**Effective electron mass and minimum direct gap of crystals of four elements**

We start from a table of 12 crystals of four elements. The columns give the effective electron mass and minimum direct gap, which were obtained from vdW-DF-cx calculations run in VASP. The structures used here were relaxed beforehand with PBE. The mean atomic mass listed here follows from the formula and does not depend on the calculations.

| crystal | structure | electron mass (mₑ) | mean atomic mass (u) | minimum direct gap (eV) |
|---|---|---|---|---|
| Al2GaSbN2 | P2_1 | 0.3 | 46 | 1.137 |
| Ba2SrTi3O9 | Pmm2 | 0.6 | 43 | 2.338 |
| ScAlIn2N4 | I-42m | 0.2 | 45 | 1.589 |
| Mg2SiGeO6 | R3 | 0.4 | 25 | 4.593 |
| Mg2HfGeO6 | R3 | 0.5 | 40 | 3.839 |
| Mg2ZrGeO6 | R3 | 0.5 | 31 | 3.881 |
| YAlIn2N4 | I-42m | 0.2 | 50 | 1.350 |
| Mg2GeSnO6 | R3 | 0.3 | 34 | 3.138 |
| Al2GaPN2 | P2_1 | 0.2 | 30 | 2.586 |
| Li2H2SO | Pm | 0.5 | 11 | 3.524 |
| Al2GaAsN2 | P2_1 | 0.2 | 38 | 2.009 |
| Mg2TiGeO6 | R3 | 1.3 | 27 | 3.184 |

As a rule, a higher mean atomic mass tends to come with a smaller minimum direct gap in this table, though not in every case. An exception appears with Mg2HfGeO6 and Al2GaPN2. Although Mg2HfGeO6 has the higher mean atomic mass (40 u against 30 u), its minimum direct gap of 3.839 eV is larger than the 2.586 eV of Al2GaPN2. If we sort by minimum direct gap, Mg2SiGeO6 comes out on top with 4.593 eV and Al2GaSbN2 ends up last with 1.137 eV. The 5 crystals that contain aluminium have a mean minimum direct gap of 1.734 eV. For the others, the mean is 3.500 eV.